### Computed formation energy, Young's modulus and longitudinal speed of sound of crystals that contain thallium

The table lists formation energy, Young's modulus and longitudinal speed of sound for 8 crystals that contain thallium, calculated at the LDA level with CP2K.

```
crystal,formation energy (eV/atom),Young's modulus (GPa),longitudinal speed of sound (km/s)
InTlS2 (P6_3/mmc),-0.647,71,3.71
KTlBr2 (P-3m1),-1.525,21,2.54
Al2TlP3 (I-4m2),-0.335,103,5.47
TlAgSe2 (I-42d),-0.139,38,3.23
LaTlHg2 (Heusler),-0.514,39,2.64
TlBiS2 (P6_3/mmc),-0.462,62,3.29
Sc6TlSnB2 (Fm-3m),-0.547,166,5.84
Tl2Te5 (I4/m),-0.031,36,2.38
```

A higher longitudinal speed of sound generally goes with a higher Young's modulus across these crystals. KTlBr2 and Tl2Te5 go against this tendency: KTlBr2 has the higher longitudinal speed of sound (2.54 km/s against 2.38 km/s), yet its Young's modulus is lower (21 GPa against 36 GPa). The longitudinal speed of sound of Sc6TlSnB2, 5.84 km/s, is the highest longitudinal speed of sound listed, while that of Tl2Te5, 2.38 km/s, is the lowest longitudinal speed of sound.